Calculated outward shift of the neighbours, defect formation energy and maximum shift of a host atom for point defects in crystals that contain carbon

For each of 9 point defects in crystals that contain carbon, the table gives the outward shift of the neighbours, defect formation energy and maximum shift of a host atom as calculated with PET-OMat-S in UPET.

```json
[
  {"crystal": "Ta6CN2", "crystal structure": "P312", "defect": "C-on-N antisite (site 1 of 2), cell of 27 atoms", "mean outward shift of neighbours (Å)": 0.00, "defect formation energy (eV)": 1.0, "max. shift of a host atom (Å)": 0.016},
  {"crystal": "HfNbCN", "crystal structure": "R3m", "defect": "N vacancy, cell of 27 atoms", "mean outward shift of neighbours (Å)": 0.05, "defect formation energy (eV)": 2.1, "max. shift of a host atom (Å)": 0.063},
  {"crystal": "ZrHf2CN2", "crystal structure": "Imm2", "defect": "N vacancy (site 2 of 2), cell of 29 atoms", "mean outward shift of neighbours (Å)": 0.06, "defect formation energy (eV)": 3.4, "max. shift of a host atom (Å)": 0.071},
  {"crystal": "Zr2Ta5C7", "crystal structure": "C2/m", "defect": "C vacancy (site 1 of 4), cell of 27 atoms", "mean outward shift of neighbours (Å)": 0.08, "defect formation energy (eV)": 0.6, "max. shift of a host atom (Å)": 0.123},
  {"crystal": "Ti2CN", "crystal structure": "P4/mmm", "defect": "N vacancy, cell of 31 atoms", "mean outward shift of neighbours (Å)": 0.09, "defect formation energy (eV)": 2.8, "max. shift of a host atom (Å)": 0.091},
  {"crystal": "ZrWC", "crystal structure": "P3m1", "defect": "Zr vacancy, cell of 26 atoms", "mean outward shift of neighbours (Å)": 0.09, "defect formation energy (eV)": 4.4, "max. shift of a host atom (Å)": 0.104},
  {"crystal": "MgAl2C2", "crystal structure": "P-3m1", "defect": "Mg-on-Al antisite, cell of 30 atoms", "mean outward shift of neighbours (Å)": 0.10, "defect formation energy (eV)": 1.8, "max. shift of a host atom (Å)": 0.111},
  {"crystal": "Hf2SnC", "crystal structure": "P6_3/mmc", "defect": "Hf vacancy, cell of 31 atoms", "mean outward shift of neighbours (Å)": 0.11, "defect formation energy (eV)": 4.1, "max. shift of a host atom (Å)": 0.108},
  {"crystal": "Si8Ge7C", "crystal structure": "C2", "defect": "Si vacancy (site 3 of 4), cell of 31 atoms", "mean outward shift of neighbours (Å)": 0.46, "defect formation energy (eV)": 2.4, "max. shift of a host atom (Å)": 0.476}
]
```

The Si vacancy in Si8Ge7C has the largest maximum shift of a host atom (0.476 Å), while the C-on-N antisite in Ta6CN2 has the smallest maximum shift of a host atom (0.016 Å). The outward shift of the neighbours and the maximum shift of a host atom broadly move together: crystals with a larger outward shift of the neighbours generally have a larger maximum shift of a host atom.

Compare the Hf vacancy in Hf2SnC with the C vacancy in Zr2Ta5C7: the outward shift of the neighbours is 0.11 Å against 0.08 Å, so larger for the Hf vacancy in Hf2SnC, while the maximum shift of a host atom of the Hf vacancy in Hf2SnC is smaller, 0.108 Å against 0.123 Å. The mean maximum shift of a host atom is 0.060 Å over the 4 crystals that contain nitrogen and 0.184 Å over the remainder. All defects are neutral. Their energies refer to atoms exchanged with the pure elements.